**Crystals of space group Pm: estimated Vickers hardness, density and longitudinal speed of sound**

For 7 crystals of space group Pm I calculated estimated Vickers hardness, density and longitudinal speed of sound with r2SCAN. The runs were done in the unnamed plane-wave code, and the results are in the table.

| crystal | estimated Vickers hardness (GPa) | density (g/cm³) | longitudinal speed of sound (km/s) |
|---|---|---|---|
| Ga4Sb2AsP | 6.3 | 5.2 | 4.78 |
| GaInAsP | 6.0 | 5.0 | 4.95 |
| Si3GeSn2N8 | 10.7 | 4.8 | 7.65 |
| Al2In2As3P | 5.7 | 4.5 | 5.14 |
| Al3In3SbAs2P3 | 5.5 | 4.4 | 5.17 |
| Al2GaInP4 | 7.0 | 3.5 | 6.46 |
| Si7C | 11.6 | 2.5 | 9.18 |

In most cases, the crystal with the higher longitudinal speed of sound has the lower density. The tendency breaks for Si3GeSn2N8 and Al3In3SbAs2P3. Although the longitudinal speed of sound of Si3GeSn2N8 (7.65 km/s) is higher than that of Al3In3SbAs2P3 (5.17 km/s), the density of Si3GeSn2N8 (4.8 g/cm³) is higher than that of Al3In3SbAs2P3 (4.4 g/cm³). Mean density: 4.8 g/cm³ for the 4 crystals that contain arsenic, 3.6 g/cm³ for the remaining ones.